## Formation energy, minimum direct gap and effective electron mass for crystals of three elements

The table below gives the formation energy, minimum direct gap and effective electron mass of 14 crystals of three elements, which I calculated with LDA in VASP 6.6.1.

```
crystal      structure  formation energy (eV/atom)  minimum direct gap (eV)  electron mass (mₑ)
Li2HfO3           C2/m                      −3.170                     4.56                0.84
ScAlN2            C2/m                      −1.859                     1.58                0.52
ScAlO3            R-3c                      −3.634                     3.97                2.19
Al7AsP6            R3m                      −0.582                     2.15                0.32
Zn5TeSe4           R3m                      −0.590                     0.42                0.08
ZrHf3O8           Pmm2                      −3.955                     4.43                0.89
Lu2Si3O9      P6_3/mcm                      −3.429                     4.55                0.48
Al3Sb2As         I-4m2                      −0.220                     0.88                0.14
Na4BrCl3          Pmmm                      −1.789                     3.34                0.33
Mg3Te2Se          P3m1                      −0.952                     1.80                0.19
Ta3SbO10          Pmm2                      −2.784                     2.13                0.61
SiSeS             P3m1                      −0.523                     1.36                0.31
MnCr2O4         I4_1md                      −1.984                     0.85                1.54
HfRhP     half-Heusler                      −1.062                     1.13                0.73
```

ScAlO3 has the largest effective electron mass in the table, at 2.19 mₑ, and Zn5TeSe4 the smallest, at 0.08 mₑ. On the whole, the formation energy falls as the effective electron mass rises, though not for every pair. MnCr2O4 and Lu2Si3O9 go against this: MnCr2O4 has the larger effective electron mass of the two (1.54 mₑ against 0.48 mₑ), yet its formation energy is higher (−1.984 eV/atom against −3.429 eV/atom). There is a further exception in my results. For Al7AsP6 I obtain an effective electron mass of 0.32 mₑ and a formation energy of −0.582 eV/atom, whereas for Mg3Te2Se the values are 0.19 mₑ and −0.952 eV/atom. So Al7AsP6 has the larger effective electron mass, yet its formation energy is higher than that of Mg3Te2Se. Taking only the 6 crystals that contain oxygen, the mean effective electron mass is 1.09 mₑ, compared with 0.33 mₑ for all other entries.